Table of defect formation energy and gap between filled and empty levels for point defects in crystals that contain oxygen

For each of 16 point defects in crystals that contain oxygen, the table gives defect formation energy and gap between filled and empty levels. The values come from calculations with PBEsol, carried out in Quantum ESPRESSO 7.5.

```
crystal     crystal structure                                                                       defect  defect formation energy (eV)  gap between filled and empty levels (eV)
SnPbO3                    R3c                                          Sn-on-Pb antisite, cell of 30 atoms                         0.256                                     1.009
LaYSc2O6                   R3                                             O interstitial, cell of 31 atoms                         0.411                                     3.515
TiO2                     Pnma                                    O vacancy (3-fold site), cell of 23 atoms                         0.634                                     0.273
Na2LiSbO4               P-6m2  Na-on-Li antisite, −1% biaxial strain in the (0001) plane, cell of 32 atoms                         0.840                                     0.000
MgZn4CdO6                  Cm                                             O interstitial, cell of 25 atoms                         1.570                                     0.839
K2Sn2O3                 I2_13                                                  K vacancy, cell of 27 atoms                         2.626                                     0.000
K2NbSbO6                 Pmm2                                    O vacancy (site 5 of 5), cell of 29 atoms                         2.972                                     0.293
ZnO                 rock salt                                                 Zn vacancy, cell of 31 atoms                         3.802                                     0.000
PbTiO3                   P4mm          Pb vacancy, +2% biaxial strain in the (001) plane, cell of 39 atoms                         4.532                                     0.000
MgZnO2                  I-42d        O vacancy, +0.75% biaxial strain in the (001) plane, cell of 31 atoms                         4.763                                     1.548
Mg2ZnO3                    Cc                                    O vacancy (site 3 of 3), cell of 35 atoms                         4.833                                     1.946
NaLiTaNbO6                 C2                                    O vacancy (site 2 of 3), cell of 29 atoms                         5.774                                     1.038
TaNbO5                     Pm                                    O vacancy (site 4 of 5), cell of 27 atoms                         5.831                                     0.000
Ca6HfO8                 Fm-3m                                    O vacancy (6-fold site), cell of 29 atoms                         7.057                                     0.907
SrCaTi2O6               I-42m                                                 Sr vacancy, cell of 39 atoms                         9.159                                     0.000
LaYO3                    P3m1                                                 La vacancy, cell of 29 atoms                        12.588                                     0.000
```

The data give no consistent trend of defect formation energy with gap between filled and empty levels. The defect formation energy is highest for the La vacancy in LaYO3 (12.588 eV) and lowest for the Sn-on-Pb antisite in SnPbO3 (0.256 eV). Neutral defects only. The reference for exchanged atoms is the pure elements.